Listed below are the minimum direct gap, electron affinity and ionisation energy of 8 sheets that contain sulfur. All values were calculated with r2SCAN+D3(BJ) in the unnamed plane-wave code.

```
crystal             form  minimum direct gap (eV)  electron affinity (eV)  ionisation energy (eV)
MoS2            2 layers                      1.8                    4.37                     5.7
ZrHfS4      single layer                      1.6                    5.21                     6.7
Zr3Hf2S10       2 layers                      1.5                    5.26                     6.7
Zr2Hf3SeS9      2 layers                      1.3                    5.21                     6.5
Hf2SeS3         2 layers                      1.3                    5.11                     6.3
HfSn3S8         3 layers                      1.3                    5.81                     7.0
WMoTe2S2        2 layers                      1.2                    4.06                     5.1
As2Te2S         3 layers                      1.0                    3.99                     4.9
```

The ionisation energy ranges from 4.9 eV for As2Te2S to 7.0 eV for HfSn3S8. Crystals with a larger electron affinity tend to have a higher ionisation energy. Averaged over the 5 crystals that contain hafnium, the ionisation energy is 6.6 eV. The remaining crystals average 5.2 eV.